Below are the calculated density of states near the Fermi level, surface energy and work function of 10 films with (001) faces. All values were obtained with PBE in GPAW.

| crystal | crystal structure | film | DOS within 0.2 eV of the Fermi level (states/eV per atom) | surface energy (J/m²) | work function (eV) |
|---|---|---|---|---|---|
| CoPtSi2(001) | P2_1 | 14.4 Å | 0.356 | 0.924 | 5.0 |
| AuSb2(001) | Pa-3 | 13.6 Å | 0.397 | 0.330 | 4.4 |
| TaAl12(001) | Im-3 | 7.7 Å | 0.404 | 1.026 | 4.2 |
| PdBi2(001) | C2/m | 22.4 Å | 0.450 | 0.387 | 4.1 |
| RuO2(001) | rutile | 6.2 Å | 0.612 | 1.572 | 4.5 |
| W(001) | bcc | 20.7 Å | 0.706 | 4.025 | 4.1 |
| BaNi2As2(001) | C2/m | 11.8 Å | 0.707 | 0.597 | 4.1 |
| ZrTe(001) | Pnma | 10.5 Å | 0.919 | 1.033 | 3.8 |
| W5Mo2(001) | C2/m | 5.3 Å | 1.149 | 3.393 | 3.8 |
| TiMo(001) | P2_1/m | 10.1 Å | 1.339 | 2.225 | 3.4 |

Where the density of states near the Fermi level is higher, the work function is usually smaller. RuO2(001) and TaAl12(001) run against this tendency: RuO2(001) has the higher density of states near the Fermi level (0.612 states/eV per atom against 0.404 states/eV per atom), yet its work function is larger (4.5 eV against 4.2 eV). The density of states near the Fermi level ranges from 0.356 states/eV per atom for CoPtSi2(001) to 1.339 states/eV per atom for TiMo(001).